## Computed electron affinity, minimum direct gap and ionisation energy across films with (100) faces that contain sulfur

For 11 films with (100) faces that contain sulfur, electron affinity, minimum direct gap and ionisation energy were computed with CP2K at the PBE level and are collected below. The structures used here come from relaxations with PBEsol.

| crystal | crystal structure | film | electron affinity (eV) | minimum direct gap (eV) | ionisation energy (eV) |
|---|---|---|---|---|---|
| TiAg4S4(100) | I-42m | 11.8 Å | 4.791 | 0.9 | 5.7 |
| CuAgS(100) | Cmcm | 7.8 Å | 3.982 | 1.6 | 5.5 |
| LiCuS2(100) | Pnnm | 5.8 Å | 5.474 | 1.3 | 6.5 |
| Al2In2S5O(100) | C2 | 9.1 Å | 4.675 | 1.0 | 5.7 |
| PbS2(100) | I4/mcm | 12.1 Å | 4.389 | 0.7 | 4.7 |
| Hg5TeSe2S2(100) | Imm2 | 6.5 Å | 4.530 | 0.5 | 5.1 |
| Pb6SeS5(100) | C2/m | 12.6 Å | 3.381 | 1.0 | 4.4 |
| Ag3PS4(100) | Pmn2_1 | 3.8 Å | 3.481 | 1.9 | 5.3 |
| Zr2SO3(100) | – | 10 Å, S at the surface | 5.259 | 1.7 | 6.6 |
| CsTlP2S6(100) | Imm2 | 7.1 Å | 3.736 | 1.7 | 5.4 |
| LaAgSO(100) | P4/nmm | 8.1 Å | 2.724 | 1.3 | 4.0 |

Across the set, ionisation energy spans 4.0 eV (LaAgSO(100)) to 6.6 eV (Zr2SO3(100)). The data show a tendency for electron affinity to be larger where ionisation energy is higher. For CuAgS(100) and Hg5TeSe2S2(100), the trend is reversed: 5.5 eV against 5.1 eV in ionisation energy, but 3.982 eV against 4.530 eV in electron affinity, so the electron affinity of CuAgS(100) is smaller.